Band gap and ionisation energy of films that contain indium

The table lists the band gap and ionisation energy of 9 films that contain indium, calculated with HSE06@PBE in GPAW. The geometries used here were relaxed with r2SCAN beforehand.

| crystal | crystal structure | film | band gap (eV) | ionisation energy (eV) |
|---|---|---|---|---|
| MgInBr3(001) | Pnma | 15.1 Å | 2.6 | 6.151 |
| GaIn2P3(010) | Imm2 | 18.2 Å | 1.7 | 5.449 |
| InAlN2(010) | Cm | 8.3 Å | 2.1 | 6.085 |
| InP(11-20) | wurtzite | 10.4 Å | 1.9 | 5.694 |
| InCl(001) | Cmcm | 6.7 Å | 2.7 | 5.658 |
| LuInO3(10-11) | R-3 | 9.2 Å | 3.3 | 6.390 |
| AlIn2As2P(010) | Imm2 | 6.2 Å | 1.2 | 5.423 |
| GaInP2(11-20) | P3m1 | 8.0 Å | 2.4 | 5.820 |
| Al2InAs3(11-20) | P3m1 | 4.1 Å | 2.5 | 5.896 |

Of all entries, LuInO3(10-11) has the largest band gap (3.3 eV) and AlIn2As2P(010) the smallest band gap (1.2 eV). Crystals with a larger band gap mostly have a higher ionisation energy as well. One exception is InCl(001) compared with InAlN2(010): a larger band gap (2.7 eV against 2.1 eV), but a lower ionisation energy (5.658 eV against 6.085 eV). Mean band gap: 1.8 eV for the 4 crystals that contain phosphorus, 2.6 eV for the others.